The formation energy, volume per atom and band gap shown below for 15 crystals that contain lithium were calculated with PBE+D3(BJ), with every run done in CP2K.

| crystal | formation energy (eV/atom) | volume per atom (Å³) | band gap (eV) |
|---|---|---|---|
| K3LiI4 (Pm-3m) | −1.67 | 39.6 | 3.48 |
| Rb3LiGe4 (Pnma) | −0.26 | 31.5 | 0.95 |
| LiAlPbAs2 (Pmmm) | 0.02 | 25.2 | 0.00 |
| LiAgTe (half-Heusler) | −0.52 | 23.0 | 0.80 |
| LiAlBr2Cl2 (Cm) | −1.62 | 22.3 | 3.21 |
| NaLiCl2 (R-3m) | −1.99 | 19.0 | 5.63 |
| Li3Bi (Fm-3m) | −0.59 | 17.9 | 0.26 |
| Li4SiSnP4 (Amm2) | −0.18 | 17.4 | 0.00 |
| LiInAg2 (Heusler) | −0.24 | 17.3 | 0.00 |
| Li5AlAgSn (R3m) | −0.27 | 16.2 | 0.00 |
| Li3Ag (Fm-3m) | −0.16 | 15.4 | 0.00 |
| Li2HClO (Pnma) | −1.73 | 14.6 | 5.19 |
| Li6BrClO2 (P4/mmm) | −1.94 | 11.5 | 4.93 |
| Li7InO4 (Pmmm) | −1.50 | 11.0 | 0.00 |
| Li2HN (R3m) | −0.52 | 8.0 | 2.87 |

Crystals with a higher formation energy tend to have a smaller band gap, though not without exceptions. Rb3LiGe4 goes against the trend when set beside Li7InO4. Its formation energy is higher, −0.26 eV/atom against −1.50 eV/atom, while its band gap is larger, 0.95 eV against 0.00 eV. The 4 crystals that contain chlorine have a mean band gap of 4.74 eV, compared with 0.76 eV for the rest.